Given below are lattice parameter c, volume per atom and density of 6 crystals of space group P4/mmm that contain nitrogen, as calculated with PBE+D3(BJ) using CP2K. Mean atomic masses are taken from the formulas, not from the calculations.

| crystal | c (Å) | mean atomic mass (u) | volume per atom (Å³) | density (g/cm³) |
|---|---|---|---|---|
| Na2AgN | 4.0915 | 42.0 | 23.1 | 3.015 |
| Li2AgN | 4.1499 | 33.9 | 15.3 | 3.688 |
| Al2AsN | 4.7249 | 35.7 | 13.5 | 4.384 |
| In2AgN | 4.2558 | 87.9 | 24.8 | 5.878 |
| Cu2AgN | 4.4016 | 62.2 | 15.5 | 6.677 |
| AgAu2N | 4.3891 | 129.0 | 19.5 | 10.974 |

Where the volume per atom is larger, the mean atomic mass is usually higher as well. Against this trend, the mean atomic mass of Na2AgN (42.0 u) is lower than that of Cu2AgN (62.2 u), even though the volume per atom of Na2AgN (23.1 Å³) is larger than that of Cu2AgN (15.5 Å³). Of all entries, In2AgN has the largest volume per atom (24.8 Å³) and Al2AsN the smallest (13.5 Å³).